On the minimum direct gaps of crystals that contain lanthanum

The table below lists the minimum direct gaps of 9 crystals that contain lanthanum, as calculated with PBE+D3 in SIESTA. The structures used here had previously been relaxed with PBEsol. No calculation was needed for the mean atomic mass, which was derived from the formula of each crystal.

```
crystal,mean atomic mass (u),minimum direct gap (eV)
RbLaAu4O8 (I-4),81.45,1.6
KLaAu4O8 (I-4),78.13,1.6
LaAlO3 (R-3c),42.78,4.1
LaBO3 (Pnma),39.54,4.8
NaLaO2 (R-3m),48.47,4.5
NaLaAu4O8 (I-4),76.98,1.6
CsLaAu4O8 (I-4),84.84,1.5
La2ZnO4 (I4/mmm),58.17,2.7
LaLuO3 (P2_1/m),72.38,4.1
```

Crystals with a larger minimum direct gap tended to have a lower mean atomic mass. Compared with LaAlO3, NaLaO2 had a larger minimum direct gap, 4.5 eV against 4.1 eV, and yet a higher mean atomic mass, 48.47 u against 42.78 u, contrary to the tendency.

The largest minimum direct gap in the table was that of LaBO3 (4.8 eV), and the smallest was that of CsLaAu4O8 (1.5 eV). Splitting the table gave a mean minimum direct gap of 1.6 eV for the 4 crystals that contain gold and of 4.0 eV for the others.